# Calculated effective hole mass, minimum optical phonon frequency, mean nearest-neighbour distance and maximum zone-centre phonon frequency without LO shift for crystals that contain strontium

For 7 crystals that contain strontium, effective hole mass, minimum optical phonon frequency, mean nearest-neighbour distance and maximum zone-centre phonon frequency without LO shift were calculated with rev-vdW-DF2, using CP2K. The table gives the results.

```
crystal,structure,hole mass (mₑ),min. optical phonon at Γ (cm⁻¹),mean nearest-neighbour distance (Å),"max. phonon at Γ, no LO shift (cm⁻¹)"
Rb2Sr2I3Cl3,Pmmm,2.0,-42.66,3.183,262.8
Sr2Bi2Se5,P-3m1,0.4,27.35,3.022,189.3
SrCaAsI,Pmm2,0.9,32.11,2.944,237.1
Sr2ZnP2,I4/mmm,0.4,47.55,2.545,399.1
SrAs2C,R-3m,0.2,72.04,2.133,1054.4
SrP2C,R-3m,0.3,114.68,2.015,1256.9
SrAlGeH,P3m1,1.2,121.77,2.136,1208.3
```

2.0 mₑ for Rb2Sr2I3Cl3 is the largest effective hole mass listed. The smallest is 0.2 mₑ, for SrAs2C. Crystals with a larger mean nearest-neighbour distance mostly have a larger effective hole mass as well. Sr2Bi2Se5 and SrAlGeH go against this. Sr2Bi2Se5 has the larger mean nearest-neighbour distance (3.022 Å against 2.136 Å), yet its effective hole mass is smaller: 0.4 mₑ against 1.2 mₑ.

The table lists imaginary phonon frequencies as negative numbers. Any such value shows that the structure is not stable in this form.